## Maximum atomic spin moment and band gap of crystals that contain tantalum

For 11 crystals that contain tantalum, the table gives the maximum atomic spin moment and band gap as calculated with LAK using VASP. Before these calculations, the structures had been relaxed with r2SCAN. No calculation is needed for the mean atomic mass, which the formula fixes.

| crystal | structure | max. spin moment of an atom (μB) | band gap (eV) | mean atomic mass (u) |
|---|---|---|---|---|
| Ti2TaNbO8 | Pmmm | 0.6 | 0.0 | 41 |
| Ti2TaNbO8 | C222 | 0.6 | 0.0 | 41 |
| TiTaNb2O8 | Pmmm | 0.7 | 0.0 | 45 |
| TiTaO4 | I4_1md | 0.8 | 0.2 | 49 |
| TiTaO4 | I-4m2 | 0.7 | 0.0 | 49 |
| TaFeO4 | Cmm2 | 4.2 | 1.4 | 50 |
| TaFeO4 | P2_1/c | 4.2 | 1.0 | 50 |
| TaFeO4 | P2/c | 4.2 | 1.8 | 50 |
| Sr2TaFeO6 | P4/mmm | 4.1 | 0.0 | 51 |
| HfTiTaRuO8 | P-1 | 0.9 | 0.2 | 53 |
| TiTa2Cr2C5 | I4/mmm | 2.5 | 0.0 | 57 |

As a rule, the maximum atomic spin moment is larger where the band gap is larger, with some exceptions. TiTaO4 (I4_1md) runs against this: its band gap is larger than that of Sr2TaFeO6 (0.2 eV against 0.0 eV), yet its maximum atomic spin moment is smaller (0.8 μB against 4.1 μB). Averaged over the 7 crystals that contain titanium, the maximum atomic spin moment is 1.0 μB, against 4.2 μB for the rest.